### Change in volume per atom and distance to the site's neighbours for a set of arsenic-doped crystals

The following table gives the calculated change in volume per atom and distance to the site's neighbours for each of 15 arsenic-doped crystals. All values were obtained with PET-OMat-S in UPET.

```
crystal    crystal structure                                                                defect  change in volume (%)  mean distance to neighbours (Å)
SiGe5Sn2                P3m1                                            As-doped, cell of 32 atoms                −0.948                            2.541
Sb2O5                   C2/c                                            As-doped, cell of 28 atoms                −0.566                            1.980
Si9Ge                    R3m                                            As-doped, cell of 40 atoms                 0.250                            2.455
Si5Ge                   C2/m                                            As-doped, cell of 24 atoms                −0.059                            2.466
SiGe                wurtzite                                            As-doped, cell of 36 atoms                 0.077                            2.466
Al2Fe3Si3                P-1                                            As-doped, cell of 32 atoms                 0.875                            2.572
Zr5Si2C3                R-3m                                            As-doped, cell of 30 atoms                 0.072                            2.838
GaP                 wurtzite                                            As-doped, cell of 48 atoms                 0.708                            2.511
B2Te5                   I4/m                                            As-doped, cell of 28 atoms                −1.163                            2.921
ScAgGe                 P-62m                                            As-doped, cell of 27 atoms                 0.102                            2.840
HfCoNiSi2              I-4m2                                            As-doped, cell of 25 atoms                 0.811                            2.329
NiSi3P4                I-42m                                            As-doped, cell of 32 atoms                 1.344                            2.412
Si3Ge                   P3m1  As-doped, −1.5% biaxial strain in the (0001) plane, cell of 36 atoms                −0.055                            2.431
ThS2                    Pnma                                            As-doped, cell of 24 atoms                 0.883                            3.216
ZnS              zinc blende                                            As-doped, cell of 54 atoms                 0.998                            2.504
```

No clear tendency links the distance to the site's neighbours with the change in volume per atom in this set of crystals. Among these crystals, As-doped ThS2 has the largest distance to the site's neighbours and As-doped Sb2O5 the smallest.